**The minimum direct gaps of crystals that contain tungsten**

We calculated the minimum direct gaps of 14 crystals that contain tungsten with GLLB-SC in GPAW. The table reports the results. The crystal structures had been relaxed beforehand with a different method, r2SCAN+D3(BJ). The formula alone fixes the mean atomic mass listed in the table.

```
crystal   structure  mean atomic mass (u)  minimum direct gap (eV)
W2SeS3       P2_1/m                    90                     1.91
W2SeS3         P2/m                    90                     1.90
WSe2       P6_3/mmc                   114                     1.89
W4Se5S3          Cm                   102                     1.84
WMoSe2S2         Cm                    84                     1.72
W2TeS3         C2/m                    99                     1.67
WTeSe        P6_3mc                   130                     1.63
W2TeSe2S         Cm                   114                     1.63
WMoTe2S2         Cm                   100                     1.56
WS3          P4/ncc                    70                     1.54
W4Te3Se5         Cm                   126                     1.49
W2MoS6           Cm                    73                     1.48
WTeSe            Pm                   130                     1.40
WSeS          P-6m2                    98                     1.16
```

The mean atomic mass and the minimum direct gap show no clear relation in this table. At 1.91 eV, the minimum direct gap of W2SeS3 (P2_1/m) is the largest in the table. At the other end stands WSeS, with 1.16 eV.